The table below collects the change in volume per atom, distance to the site's neighbours and maximum atomic spin moment for 13 point defects in crystals that contain chromium, computed with PBEsol in Quantum ESPRESSO.

| crystal | crystal structure | defect | change in volume (%) | mean distance to neighbours (Å) | max. spin moment of an atom (μB) |
|---|---|---|---|---|---|
| CrF2 | P2_1/c | 12.5% O, −1.2% biaxial strain in the (100) plane | -7.791 | 1.90 | 2.949 |
| Cr2HgS4 | spinel | Cu-doped, cell of 28 atoms | -3.452 | 2.29 | 2.596 |
| Cr2CdS4 | spinel | 25% Co | -3.106 | 2.28 | 2.626 |
| TaCrC2 | R-3m | 25% Mn | -0.476 | 2.08 | 1.880 |
| CrAsBr | R3m | 25% Si | -0.333 | 2.41 | 2.375 |
| CrBO3 | R-3c | N-doped, cell of 40 atoms | -0.320 | 1.46 | 2.312 |
| CrCo2Si | Heusler | Fe-doped, cell of 32 atoms | 0.059 | 2.39 | 2.808 |
| CrFeB4 | P-6m2 | Mn-doped, cell of 24 atoms | 0.211 | 2.08 | 0.064 |
| HfCr3N4 | Pm-3m | Nb-doped, cell of 32 atoms | 0.864 | 2.19 | 2.310 |
| NaCrO2 | R-3m | F-doped, cell of 28 atoms | 1.870 | 2.24 | 2.593 |
| CrO2 | P4_2/mnm | Sc-doped, cell of 24 atoms | 2.847 | 2.04 | 1.697 |
| CrF3 | R-3c | Ti-doped, cell of 32 atoms | 2.963 | 1.90 | 2.466 |
| Mn2CrO4 | C2/c | Cl-doped, cell of 28 atoms | 3.973 | 2.40 | 3.645 |

Of all the crystals here, Cl-doped Mn2CrO4 gives the largest change in volume per atom, 3.973 %, and CrF2 with 12.5% O the smallest change in volume per atom, -7.791 %. There is no obvious connection in this table between the change in volume per atom of a crystal and its maximum atomic spin moment.